Crystals that contain tellurium, calculated minimum optical phonon frequency and density

Below are calculated values of the minimum optical phonon frequency and density for 9 crystals that contain tellurium. The method throughout was PBEsol, run in VASP 6.6.1.

```
crystal,min. optical phonon at Γ (cm⁻¹),density (g/cm³)
BaTeSe (Fmmm),-40.4,5.533
ZnCdHgTe3 (Imm2),26.3,6.554
Mg2ZnHg2Te5 (Cm),23.6,5.861
OsTe2 (Pa-3),97.7,11.317
InTe (NiAs type),65.9,6.803
In4GeBi2Te (I-42m),27.5,6.382
Cs2K3AgTeO2 (P-4m2),21.4,3.612
Sc2TeSe2 (I-4m2),26.1,4.450
ZrTeO4 (Cmmm),-239.2,5.801
```

Where the density is higher, the minimum optical phonon frequency is mostly higher as well, though not in every case. It does not hold for ZrTeO4 against Cs2K3AgTeO2: density 5.801 g/cm³ against 3.612 g/cm³, but minimum optical phonon frequency −239.2 cm⁻¹ against 21.4 cm⁻¹, so the minimum optical phonon frequency of ZrTeO4 is lower. The highest minimum optical phonon frequency in the table belongs to OsTe2 (97.7 cm⁻¹), and the lowest to ZrTeO4 (−239.2 cm⁻¹). Phonon frequencies listed as negative are imaginary frequencies written in the usual way, and they show that this form of the structure is not stable.